I calculated the formation energy and volume per atom of 16 crystals that contain carbon with PBE, using GPAW 26.7.0, and the values are collected in the table below. The column with the mean atomic mass is taken from the formula, not from the calculations.

| crystal | structure | mean atomic mass (u) | formation energy (eV/atom) | volume per atom (Å³) |
|---|---|---|---|---|
| Sr2AgCBr | P4/mmm | 75.01 | −0.411 | 25.8 |
| TaNbCN | Pmm2 | 74.97 | −0.724 | 11.2 |
| Ta4CN3 | Pm-3m | 97.23 | −0.801 | 10.9 |
| TiTaCN | P3m1 | 63.71 | −0.808 | 10.9 |
| VMo2C3 | P-6m2 | 46.48 | −0.167 | 10.1 |
| Si8GeSn6C | Cm | 63.85 | 0.304 | 24.4 |
| TiNb2CN2 | I4mm | 45.62 | −1.099 | 10.6 |
| HfNb5C5 | Cm | 63.92 | −0.764 | 12.4 |
| NbV3C4 | Pm-3m | 36.72 | −0.453 | 9.7 |
| VWC2 | P-4m2 | 64.70 | 0.243 | 12.3 |
| NaLiC2 | C2/c | 13.49 | 0.074 | 15.0 |
| Al4Ga8C3 | C2 | 46.78 | 0.285 | 19.7 |
| Si14GeC | P-42m | 29.86 | 0.084 | 19.2 |
| Ge3Sn2Pb4C3 | P3m1 | 110.01 | 0.790 | 24.0 |
| In6TeC3S2 | Cm | 76.39 | 0.309 | 22.9 |
| TiNbCN | P-6m2 | 41.70 | −0.936 | 12.3 |

Where the volume per atom is larger, the formation energy is mostly higher as well. Compare TiNbCN with VMo2C3. The volume per atom of TiNbCN is 12.3 Å³, that of VMo2C3 10.1 Å³, but the formation energy of TiNbCN, −0.936 eV/atom, is lower than that of VMo2C3, −0.167 eV/atom. The same happens with Sr2AgCBr and VWC2. The volume per atom is 25.8 Å³ for Sr2AgCBr and 12.3 Å³ for VWC2, so the volume per atom of Sr2AgCBr is larger, and still the formation energy of Sr2AgCBr (−0.411 eV/atom) is lower than that of VWC2 (0.243 eV/atom). The spread in volume per atom is set by Sr2AgCBr, at 25.8 Å³, and NbV3C4, at 9.7 Å³.